## Results for crystals that contain strontium: bulk modulus and Poisson's ratio

We calculated bulk modulus and Poisson's ratio for 10 crystals that contain strontium. The runs used MACE-MPA-0 in MACE 0.3.16. Results are in the table.

| crystal | structure | bulk modulus (GPa) | Poisson's ratio |
|---|---|---|---|
| SrH2 | Pnma | 34.4 | 0.239 |
| BaSrCu6O8 | Immm | 73.7 | 0.287 |
| Ba2Na3SrP3 | Amm2 | 37.3 | 0.242 |
| SrCaCd2 | Heusler | 25.7 | 0.241 |
| Ba2SrPbO | P4/mmm | 37.6 | 0.238 |
| SrHg | CsCl type | 26.8 | 0.244 |
| SrSc4PbO8 | Amm2 | 129.3 | 0.284 |
| Sr3Ti2RuO9 | P4/mmm | 168.5 | 0.291 |
| SrCa3Zn2N4 | Amm2 | 78.4 | 0.279 |
| Sr3ZrTiRuO9 | P3m1 | 151.5 | 0.289 |

Sr3Ti2RuO9 has the highest Poisson's ratio in the table, at 0.291. Ba2SrPbO has the lowest, at 0.238. The trend is positive. Crystals whose Poisson's ratio is higher usually show a higher bulk modulus. SrHg and Ba2SrPbO go against this. SrHg has the higher Poisson's ratio (0.244 against 0.238), yet its bulk modulus is lower: 26.8 GPa against 37.6 GPa. Mean Poisson's ratio: 0.278 for the 5 crystals that contain oxygen, 0.249 for the rest.

The calculations say nothing about whether all these crystals can be made. Some exist only on paper.